### Table of density, mean nearest-neighbour distance and formation energy for crystals that contain indium

We calculated the density, mean nearest-neighbour distance and formation energy of 8 crystals that contain indium with LDA. The calculations were run in SIESTA. The results are in the table.

| crystal | density (g/cm³) | mean nearest-neighbour distance (Å) | formation energy (eV/atom) |
|---|---|---|---|
| Ga4In4As3P5 (Cm) | 4.96 | 2.428 | −0.27 |
| LiIn3O2 (R-3m) | 5.65 | 1.983 | −0.90 |
| GaInAsN (Pc) | 6.10 | 2.139 | −0.15 |
| InAgSn2 (P-6m2) | 7.69 | 2.846 | 0.07 |
| Ga3InAsP3 (P3m1) | 4.67 | 2.389 | −0.30 |
| Ga2In4Sb3P3 (Cm) | 5.38 | 2.517 | −0.13 |
| AlIn4Sb2As3 (R3m) | 5.45 | 2.629 | −0.17 |
| GaInN2 (Cm) | 6.70 | 1.989 | −0.61 |

InAgSn2 has the highest formation energy in the table, at 0.07 eV/atom. LiIn3O2 has the lowest formation energy, at −0.90 eV/atom. There is a trend in the table. Crystals with a higher formation energy tend to have a larger mean nearest-neighbour distance. GaInAsN and Ga4In4As3P5 go against this trend. The formation energy of GaInAsN is higher (−0.15 eV/atom against −0.27 eV/atom). But its mean nearest-neighbour distance is smaller (2.139 Å against 2.428 Å).